Formation energy, minimum direct gap and volume per atom of crystals of space group R3c, calculated values

The table below gives the formation energy, minimum direct gap and volume per atom of 15 crystals of space group R3c, as calculated with r2SCAN in VASP 6.6.1.

```
crystal,formation energy (eV/atom),minimum direct gap (eV),volume per atom (Å³)
LiBiO3,-1.37,1.16,11.68
NaBiO3,-1.27,0.78,13.22
YScO3,-3.88,5.13,12.91
AlBiO3,-2.34,3.47,11.03
Ag3AsO4,-0.77,0.52,14.50
TiMnO3,-2.83,1.67,10.68
Ag3PS3,-0.17,2.00,21.14
YGaO3,-2.99,4.70,11.26
ZrNiO3,-2.69,2.77,11.27
Cu3PS3,-0.22,1.90,17.40
LiTaSe3,-0.93,1.13,22.10
AlGaO3,-2.73,4.83,9.07
TiVO3,-3.00,0.83,10.27
Au3PS3,-0.12,2.16,21.67
Cu3AsSe3,-0.12,0.94,19.34
```

Crystals with a larger volume per atom tend, on the whole, to have a higher formation energy as well. An exception is found in YScO3 and AlBiO3. The volume per atom of YScO3 is larger (12.91 Å³ against 11.03 Å³), but its formation energy, at -3.88 eV/atom, is lower than that of AlBiO3, at -2.34 eV/atom.